### The band gap and formation energy of some crystals of space group Cm that contain selenium

For 13 crystals of space group Cm that contain selenium, we worked out the band gap and formation energy. The method was WC, and the program was SIESTA. The table shows the values. The mean atomic mass is fixed by the formula. The calculations do not change it.

| crystal | band gap (eV) | mean atomic mass (u) | formation energy (eV/atom) |
|---|---|---|---|
| Mg3Pb3Se2S4 | 1.02 | 81.72 | −1.04 |
| Zn5SeS4 | 1.95 | 53.41 | −0.78 |
| NbVSe5 | 0.00 | 76.96 | −0.35 |
| Cd5SeS4 | 0.97 | 76.93 | −0.64 |
| Hg5SeS4 | 0.00 | 121.02 | −0.30 |
| Mg7Te5SeS | 2.14 | 65.65 | −0.97 |
| Sn2Sb2Se5 | 0.00 | 97.31 | −0.33 |
| Zn7Te5SeS | 1.12 | 86.19 | −0.39 |
| Mg3CdSe2S2 | 2.17 | 50.92 | −1.17 |
| Ge3TeSeS | 0.39 | 76.09 | −0.24 |
| Hg7Te5SeS | 0.00 | 153.80 | −0.18 |
| Mg2ZnCdSeS3 | 2.09 | 50.19 | −1.09 |
| Mg3Cd3Se2S4 | 0.60 | 58.03 | −1.06 |

There is a trend in the table. Crystals with a higher formation energy tend to have a smaller band gap. Zn5SeS4 does not fit the trend when compared with Mg3Cd3Se2S4. It has the higher formation energy of the two (−0.78 eV/atom and −1.06 eV/atom). However, its band gap is larger (1.95 eV and 0.60 eV).

Of the crystals in the table, 5 contain magnesium. On average, their band gap is 1.60 eV. For the remaining ones it is 0.55 eV. We can follow one element down its group: Zn5SeS4 1.95 eV, Cd5SeS4 0.97 eV, Hg5SeS4 0.00 eV. The band gap drops from each crystal to the next.